**The distance to the site's neighbours and maximum atomic spin moment of point defects in crystals that contain tungsten**

The table below lists the distance to the site's neighbours and maximum atomic spin moment of 9 point defects in crystals that contain tungsten. All values were calculated with PBEsol in Quantum ESPRESSO.

| crystal | crystal structure | defect | mean distance to neighbours (Å) | max. spin moment of an atom (μB) |
|---|---|---|---|---|
| SrWO4 | I4_1/a | Nb-doped, cell of 24 atoms | 1.860 | 0.156 |
| Li2ZrWO6 | R3 | Nb-doped, cell of 40 atoms | 1.985 | 0.159 |
| ZnWO4 | F-43m | 12.5% V | 1.704 | 0.199 |
| WO3 | P4/ncc | 4.17% N | 1.802 | 0.340 |
| WSnO5 | C2 | Al-doped, cell of 28 atoms | 1.934 | 0.361 |
| WMoO6 | P4mm | 16.7% P, +1.5% biaxial strain in the (001) plane | 2.266 | 0.389 |
| TaCo6W | P-6m2 | 16.7% Pt | 2.586 | 0.535 |
| TaW | Cmmm | 25% Fe | 2.744 | 1.139 |
| TiWN | P3m1 | Mn-doped, cell of 27 atoms | 2.032 | 1.708 |

Among these crystals, Mn-doped TiWN reaches the largest maximum atomic spin moment. The crystal with the smallest maximum atomic spin moment is Nb-doped SrWO4. The maximum atomic spin moment broadly follows the distance to the site's neighbours. Compare Nb-doped SrWO4 with ZnWO4 with 12.5% V. The distance to the site's neighbours is 1.860 Å for Nb-doped SrWO4 and 1.704 Å for ZnWO4 with 12.5% V. The maximum atomic spin moment, however, is 0.156 μB for Nb-doped SrWO4 and 0.199 μB for ZnWO4 with 12.5% V, so it is smaller for Nb-doped SrWO4.